### The density and lattice parameter a of crystals with the spinel structure

The table below gives the density and lattice parameter a of 6 crystals with the spinel structure, calculated with rigid-ion Morse in LAMMPS 22 Jul 2025. The mean atomic mass in the table is not a calculated result. It follows directly from the chemical formula.

<table>
<tr><th>crystal</th><th>density (g/cm³)</th><th>mean atomic mass (u)</th><th>a (Å)</th></tr>
<tr><td>Zn2GeO4</td><td>6.3</td><td>38</td><td>8.25</td></tr>
<tr><td>TiNi2O4</td><td>5.1</td><td>33</td><td>8.39</td></tr>
<tr><td>MnAl2O4</td><td>4.2</td><td>25</td><td>8.18</td></tr>
<tr><td>Zn2SnO4</td><td>6.6</td><td>45</td><td>8.57</td></tr>
<tr><td>Al2CoO4</td><td>4.5</td><td>25</td><td>8.06</td></tr>
<tr><td>Zn2SiO4</td><td>5.6</td><td>32</td><td>8.07</td></tr>
</table>

You will see that lattice parameter a and mean atomic mass tend to rise together: where the lattice parameter a is larger, the mean atomic mass is mostly higher as well. The tendency does not hold everywhere. Take TiNi2O4 and Zn2GeO4: TiNi2O4 has the larger lattice parameter a, 8.39 Å against 8.25 Å, but its mean atomic mass of 33 u is lower than the 38 u of Zn2GeO4. Of all the crystals listed, Zn2SnO4 has the largest lattice parameter a (8.57 Å) and Al2CoO4 the smallest (8.06 Å).